Calculated change in volume per atom, density of states near the Fermi level and distance to the site's neighbours of point defects in crystals that contain carbon

The table below lists the change in volume per atom, density of states near the Fermi level and distance to the site's neighbours of 13 point defects in crystals that contain carbon. All values were calculated with optB88-vdW in CP2K 2026.2.

```
crystal,crystal structure,defect,change in volume (%),DOS within 0.4 eV of the Fermi level (states/eV per atom),mean distance to neighbours (Å)
GeSn6C5,P3m1,16.7% Ga,-3.5,0.105,2.1083
Sn5C3,P-43m,"Bi-doped, cell of 32 atoms",0.7,0.170,2.7378
Si9GeC2,Cm,"In-doped, cell of 24 atoms",2.4,0.178,2.1963
Hf3TiC4,Cmmm,16.7% Nb,-1.2,0.181,2.2879
HfTaC2,R-3m,25% Sc,1.1,0.205,2.2881
TaMo2C3,P-6m2,16.7% S,5.7,0.209,2.5041
Zr2CN,R-3m,25% B,1.5,0.256,2.3468
HfTiCN,P4mm,12.5% Zr,0.4,0.262,2.2624
ZrHf2CN2,I4mm,25% Ti,-2.2,0.297,2.2583
TaNbC2,R-3m,"W-doped, cell of 28 atoms",-0.7,0.349,2.2324
NbSiC2,P3m1,25% N,-2.5,0.407,2.0517
Ti2NbCN2,Imm2,10% P,3.9,0.418,2.3682
Nb2AlMo2C3,P6_3/mmc,25% W,-0.1,0.487,2.0972
```

As a general tendency, the change in volume per atom and the distance to the site's neighbours rise together: crystals whose change in volume per atom is larger usually have a larger distance to the site's neighbours. This does not hold for In-doped Si9GeC2 and Hf3TiC4 with 16.7% Nb. Although In-doped Si9GeC2 has the larger change in volume per atom of the two (2.4 % against -1.2 %), its distance to the site's neighbours is smaller, at 2.1963 Å against 2.2879 Å. The two ends of the change in volume per atom column are TaMo2C3 with 16.7% S, whose value of 5.7 % is the largest, and GeSn6C5 with 16.7% Ga, whose value of -3.5 % is the smallest.